For 8 crystals that contain magnesium, mean nearest-neighbour distance, formation energy, effective hole mass and effective electron mass were calculated with BEEF-vdW, using VASP 6.6.1. The results are collected below.

| crystal | structure | mean nearest-neighbour distance (Å) | formation energy (eV/atom) | hole mass (mₑ) | electron mass (mₑ) |
|---|---|---|---|---|---|
| Mg2Sc2Te2S3 | P-3m1 | 2.575 | -1.263 | 4.03 | 4.312 |
| MgSn3C4N8 | R-3m | 1.544 | -0.044 | 0.59 | 0.624 |
| Mg2Al2Te2S3 | P-3m1 | 2.450 | -1.040 | 0.44 | 0.368 |
| MgSnPbS3 | P3m1 | 2.825 | -0.821 | 0.25 | 0.322 |
| Mg2AlAgSe4 | I-42m | 2.505 | -0.960 | 1.67 | 0.175 |
| MgZnTeSe | Cc | 2.590 | -0.824 | 0.37 | 0.141 |
| MgCu2SiSe4 | I-42m | 2.400 | -0.534 | 0.35 | 0.121 |
| MgCdSn2P4 | I-4 | 2.561 | -0.225 | 0.21 | 0.087 |

In general, the effective hole mass increases with the effective electron mass, though not in every case. The trend does not always hold. Mg2Al2Te2S3 has a larger effective electron mass than Mg2AlAgSe4 (0.368 mₑ against 0.175 mₑ), yet its effective hole mass is smaller: 0.44 mₑ compared with 1.67 mₑ. MgSnPbS3 and MgZnTeSe also run against the trend. The effective electron mass of MgSnPbS3 is larger (0.322 mₑ against 0.141 mₑ), but the effective hole mass of MgSnPbS3, 0.25 mₑ, is smaller than the 0.37 mₑ found for MgZnTeSe.